## Worked example on films that contain nickel: net spin moment per atom, density of states near the Fermi level and surface energy

For this exercise, the net spin moment per atom, density of states near the Fermi level and surface energy of 16 films that contain nickel were calculated with PBE, using VASP, and collected in the table below.

| crystal | crystal structure | film | net moment per atom (μB) | DOS within 0.2 eV of the Fermi level (states/eV per atom) | surface energy (J/m²) |
|---|---|---|---|---|---|
| CdNiSe2(11-20) | R3m | 8.2 Å | 0.1 | 0.8 | 0.24 |
| Fe2Ni9Pt(0001) | P-3m1 | 6.2 Å | 1.1 | 1.3 | 2.09 |
| Co5NiRu(010) | Cm | 5.1 Å | 1.4 | 1.4 | 2.40 |
| Al5CoNi4(110) | P4/m | 18.3 Å | 0.0 | 0.5 | 2.07 |
| Fe2CoNi3(100) | C2 | 6.1 Å | 1.6 | 1.2 | 2.03 |
| FeCo2Ni2(110) | I4/mmm | 5.3 Å | 1.5 | 1.4 | 2.35 |
| CoNiSi(110) | half-Heusler | 3.8 Å | 0.4 | 1.4 | 1.59 |
| Fe2Ni(10-10) | P-3m1 | 10.5 Å | 2.0 | 1.1 | 2.15 |
| CoNiCu(110) | I4mm | 7.1 Å | 0.8 | 1.1 | 2.03 |
| NiMoSi(110) | half-Heusler | 9.9 Å | 0.3 | 1.1 | 1.74 |
| Ni2Pd(11-20) | P-3m1 | 5.3 Å | 0.6 | 1.9 | 1.79 |
| FeCoNi(11-20) | P3m1 | 6.3 Å | 1.7 | 1.2 | 2.24 |
| FeNi(11-20) | WC type | 8.8 Å | 1.7 | 1.0 | 2.18 |
| MnAl2Ni(110) | P4/mmm | 7.9 Å | 0.7 | 0.5 | 1.75 |
| Ni3Pt(001) | C2/c | 7.3 Å | 0.6 | 1.7 | 2.03 |
| Ni5Pt(110) | Pmmm | 8.4 Å | 0.6 | 1.7 | 1.74 |

Of all entries, Fe2Ni(10-10) had the largest net spin moment per atom (2.0 μB) and Al5CoNi4(110) the smallest net spin moment per atom (0.0 μB). Crystals with a larger net spin moment per atom mostly had a higher surface energy as well, though the tendency was not strict. Comparing MnAl2Ni(110) with Al5CoNi4(110) gave a counterexample. The net spin moment per atom of MnAl2Ni(110), 0.7 μB, was larger than that of Al5CoNi4(110), 0.0 μB, whereas its surface energy, 1.75 J/m², was lower than the 2.07 J/m² found for Al5CoNi4(110). The 6 crystals that contain iron had a mean net spin moment per atom of 1.6 μB, against 0.5 μB for the rest.